Table of band gap, ionisation energy and electron affinity for films that contain tin

We calculate the band gap, ionisation energy and electron affinity of 10 films that contain tin with PBE+D3(BJ), using GPAW, and collect the results in the table below. The crystal structures were relaxed with PBEsol before these calculations.

| crystal | crystal structure | film | band gap (eV) | ionisation energy (eV) | electron affinity (eV) |
|---|---|---|---|---|---|
| SnC(11-20) | wurtzite | 5.3 Å, H-capped | 3.1 | 4.94 | 1.809 |
| GeSn(11-20) | wurtzite | 4.3 Å, H-capped | 2.4 | 5.32 | 2.923 |
| MgSnO2(010) | P2_1/m | 3.5 Å | 1.7 | 4.68 | 2.976 |
| Ge3Sn(11-20) | R3m | 6.3 Å, H-capped | 1.1 | 4.51 | 3.399 |
| Sn2PbO3(010) | P2_1/m | 7.9 Å | 1.0 | 4.40 | 3.423 |
| Mg10Zn3Sn2O15(100) | – | 13 Å, Sn at the surface | 0.9 | 5.15 | 4.224 |
| GeSnO4(010) | Cmmm | 9.8 Å | 0.9 | 6.99 | 6.112 |
| Na2CdSnS4(001) | I-42m | 6.6 Å | 0.7 | 6.45 | 5.755 |
| Mg2Sn(110) | antifluorite | 4.8 Å | 0.5 | 3.74 | 3.212 |
| SnGeSiC(11-20) | P3m1 | 7.4 Å | 0.3 | 4.50 | 4.189 |

GeSnO4(010) has the largest electron affinity in the table, 6.112 eV, and SnC(11-20) has the smallest, 1.809 eV. Sort the table by electron affinity, and the band gap mostly decreases along it. GeSnO4(010) and SnGeSiC(11-20) go against the tendency. The electron affinity of GeSnO4(010) is larger (6.112 eV, compared with 4.189 eV), and still its band gap is larger: 0.9 eV compared with 0.3 eV. The trend also fails for Mg10Zn3Sn2O15(100) and Mg2Sn(110). Here Mg10Zn3Sn2O15(100) reaches a larger electron affinity than Mg2Sn(110) does (4.224 eV and 3.212 eV), while the band gap of Mg10Zn3Sn2O15(100) is larger than that of Mg2Sn(110) (0.9 eV and 0.5 eV).